Density and mean nearest-neighbour distance: results for crystals of space group Pmmn

This table covers 9 crystals of space group Pmmn. Listed are density and mean nearest-neighbour distance, calculated at the PET-OMat-S level with UPET 0.3.1. Mean atomic mass comes directly from the chemical formula, not from the calculations.

```json
[
  {"crystal": "Pd3Sn", "density (g/cm³)": 11.07, "mean nearest-neighbour distance (Å)": 2.808, "mean atomic mass (u)": 109.49},
  {"crystal": "FePd3", "density (g/cm³)": 10.60, "mean nearest-neighbour distance (Å)": 2.722, "mean atomic mass (u)": 93.78},
  {"crystal": "Cu3Bi", "density (g/cm³)": 10.14, "mean nearest-neighbour distance (Å)": 2.595, "mean atomic mass (u)": 99.90},
  {"crystal": "ZrHfC2", "density (g/cm³)": 9.53, "mean nearest-neighbour distance (Å)": 2.328, "mean atomic mass (u)": 73.43},
  {"crystal": "HfTiGe2", "density (g/cm³)": 8.78, "mean nearest-neighbour distance (Å)": 2.668, "mean atomic mass (u)": 92.90},
  {"crystal": "Cu2SnBi", "density (g/cm³)": 8.77, "mean nearest-neighbour distance (Å)": 2.650, "mean atomic mass (u)": 113.70},
  {"crystal": "PdSi", "density (g/cm³)": 7.74, "mean nearest-neighbour distance (Å)": 2.477, "mean atomic mass (u)": 67.25},
  {"crystal": "HfTiO4", "density (g/cm³)": 7.48, "mean nearest-neighbour distance (Å)": 1.978, "mean atomic mass (u)": 48.39},
  {"crystal": "ZrTiSi2", "density (g/cm³)": 4.84, "mean nearest-neighbour distance (Å)": 2.626, "mean atomic mass (u)": 48.82}
]
```

- Mean atomic mass generally follows mean nearest-neighbour distance: crystals whose mean nearest-neighbour distance is larger mostly have a higher mean atomic mass.
- FePd3 and Cu2SnBi run against this tendency. FePd3 has the larger mean nearest-neighbour distance, 2.722 Å against 2.650 Å, yet its mean atomic mass is lower: 93.78 u against 113.70 u.
- Cu2SnBi (mean nearest-neighbour distance 2.650 Å, mean atomic mass 113.70 u) and ZrTiSi2 (mean nearest-neighbour distance 2.626 Å, mean atomic mass 48.82 u) match closely in mean nearest-neighbour distance but not in mean atomic mass.
- Pd3Sn has the largest mean nearest-neighbour distance, 2.808 Å, and HfTiO4 the smallest, 1.978 Å.